Calculated minimum direct gaps for crystals that contain potassium

For 12 crystals that contain potassium, I calculated the minimum direct gaps with SCAN in GPAW, and the results are in the table below. Relaxation of the structures was done earlier, with PBEsol. As for the mean atomic mass, that is taken from the formula rather than calculated.

```
crystal           structure  minimum direct gap (eV)  mean atomic mass (u)
KCNO                    R3m                     5.04                 20.28
KSrH3      cubic perovskite                     2.23                 25.95
KSrCO3F               P-6m2                     4.68                 29.39
KSrSiO3F              P-6m2                     3.39                 31.69
K2GaAgF6              Fm-3m                     2.55                 36.98
K2InAgF6              Fm-3m                     1.87                 41.49
K2PdC2                P-3m1                     1.49                 41.73
KBaZrNbO6             F-43m                     2.86                 45.66
KZnAs              P6_3/mmc                     0.74                 59.80
K3BaSe2Cl            P4/mmm                     1.28                 64.00
K2SeBr6               Fm-3m                     2.22                 70.73
K3BaSe2I             P4/mmm                     1.24                 77.07
```

Broadly speaking, a crystal with a larger minimum direct gap has a lower mean atomic mass, but the pattern is not strict. Against this, KSrSiO3F has a larger minimum direct gap than KSrH3 (3.39 eV against 2.23 eV), while its mean atomic mass is higher: 31.69 u against 25.95 u. Likewise, KBaZrNbO6 has a larger minimum direct gap than K2InAgF6, 2.86 eV against 1.87 eV, but a higher mean atomic mass, 45.66 u against 41.49 u. With 2.23 eV for KSrH3 and 2.22 eV for K2SeBr6, the minimum direct gap is close, but the mean atomic mass comes out at 25.95 u and 70.73 u respectively. Taking the 4 crystals that contain oxygen, the mean minimum direct gap is 3.99 eV, against 1.70 eV for the rest. Looking at minimum direct gap, KCNO comes out highest at 5.04 eV and KZnAs lowest at 0.74 eV.